Listed are 10 crystals of space group Fm-3m with their density, shear modulus, formation energy and longitudinal speed of sound, all calculated with SevenNet-0 as implemented in SevenNet.

```
crystal     density (g/cm³)  shear modulus (GPa)  formation energy (eV/atom)  longitudinal speed of sound (km/s)
CoPt7                19.363                 49.3                       −0.02                               3.945
HfTiPb2O6             9.127                 57.8                       −2.45                               5.194
Ba2TaAlO6             7.340                 81.0                       −3.03                               5.989
In6IrSn2O8            7.301                 20.0                       −1.28                               4.102
ZrV3                  6.423                 14.2                        0.25                               4.899
Ba2NbAlO6             6.183                 80.4                       −2.92                               6.490
BaSrNb2O6             6.005                 72.2                       −2.80                               6.653
K2NbSbO6              4.883                101.7                       −2.03                               7.670
Cs2LiLaF6             4.595                  9.2                       −3.29                               3.131
CsGaCl3               3.445                 11.1                       −1.51                               3.239
```

K2NbSbO6 has the highest shear modulus in the table (101.7 GPa), and Cs2LiLaF6 has the lowest shear modulus (9.2 GPa). A higher longitudinal speed of sound generally goes with a higher shear modulus across these crystals. The tendency does not hold for ZrV3 and CoPt7. With a higher longitudinal speed of sound (4.899 km/s against 3.945 km/s), ZrV3 still has a lower shear modulus (14.2 GPa against 49.3 GPa).